Calculations with BEEF-vdW, carried out in VASP, yielded the lattice parameter c and density of the 6 crystals of space group I4/mmm that contain platinum shown in the table. The column of mean atomic mass is taken from the formulae and does not depend on the calculations.

<table>
<tr><th>crystal</th><th>c (Å)</th><th>density (g/cm³)</th><th>mean atomic mass (u)</th></tr>
<tr><td>AuPt3</td><td>8.057</td><td>19.641</td><td>195.55</td></tr>
<tr><td>CuPt2</td><td>11.505</td><td>17.026</td><td>151.24</td></tr>
<tr><td>Fe2PdPt5</td><td>7.854</td><td>16.343</td><td>149.19</td></tr>
<tr><td>Fe2CoPt5</td><td>7.734</td><td>16.265</td><td>143.25</td></tr>
<tr><td>Fe2NiPt5</td><td>7.663</td><td>16.246</td><td>143.22</td></tr>
<tr><td>MnFe2Pt5</td><td>7.722</td><td>15.805</td><td>142.75</td></tr>
</table>

In most cases, the lattice parameter c is larger where the density is higher. An exception is formed by AuPt3 and CuPt2: AuPt3 has the higher density (19.641 g/cm³ against 17.026 g/cm³), yet its lattice parameter c is smaller (8.057 Å against 11.505 Å). The lattice parameter c ranges from 7.663 Å for Fe2NiPt5 to 11.505 Å for CuPt2.